# Table of surface energy and mean nearest-neighbour distance for films with (10-10) faces that contain antimony

Listed below are 15 films with (10-10) faces that contain antimony together with their surface energy and mean nearest-neighbour distance. All values were calculated with PET-OMat-S using UPET 0.3.1.

\begin{tabular}{lrrrr}
\hline
crystal & crystal structure & film & surface energy (J/m²) & mean nearest-neighbour distance (Å) \\
\hline
Ca3Ag3SbAs2(10-10) & P-62m & 12.5 Å & 0.80 & 2.81 \\
TiCrSb2(10-10) & P-3m1 & 14.0 Å & 0.93 & 2.73 \\
Na3Sb(10-10) & P6\_3/mmc & 13.9 Å & 0.59 & 3.01 \\
Al3Ga3Sb3As2P(10-10) & P31m & 18.8 Å & 0.42 & 2.50 \\
MnSb(10-10) & NiAs type & 3.5 Å & 0.75 & 2.69 \\
GaSb(10-10) & wurtzite & 14.9 Å & 0.38 & 2.67 \\
CrSb(10-10) & NiAs type & 10.4 Å & 0.89 & 2.72 \\
Ba2SrPt3Sb3(10-10) & R32 & 4.5 Å & 0.47 & 2.82 \\
HfNi2Sb(10-10) & P6\_3/mmc & 11.0 Å & 1.94 & 2.50 \\
NiSb(10-10) & NiAs type & 6.9 Å & 0.84 & 2.50 \\
AlSb(10-10) & wurtzite & 11.4 Å & 0.48 & 2.66 \\
CuAuSb2(10-10) & P-3m1 & 11.1 Å & 0.34 & 2.68 \\
Al3In3SbAs3P2(10-10) & P31m & 18.6 Å & 0.47 & 2.49 \\
K5AuSb2(10-10) & R-3m & 6.9 Å & 0.29 & 3.12 \\
NiCuSb2(10-10) & P-3m1 & 3.5 Å & 0.60 & 2.55 \\
\hline
\end{tabular}

The mean nearest-neighbour distance cannot be told from the surface energy here, since no clear relation between the two is found. The mean surface energy is 1.13 J/m² for the 3 crystals that contain nickel and 0.57 J/m² for all others. The surface energy of HfNi2Sb(10-10), 1.94 J/m², is the highest value in the table. At the other end, 0.29 J/m² is obtained for K5AuSb2(10-10).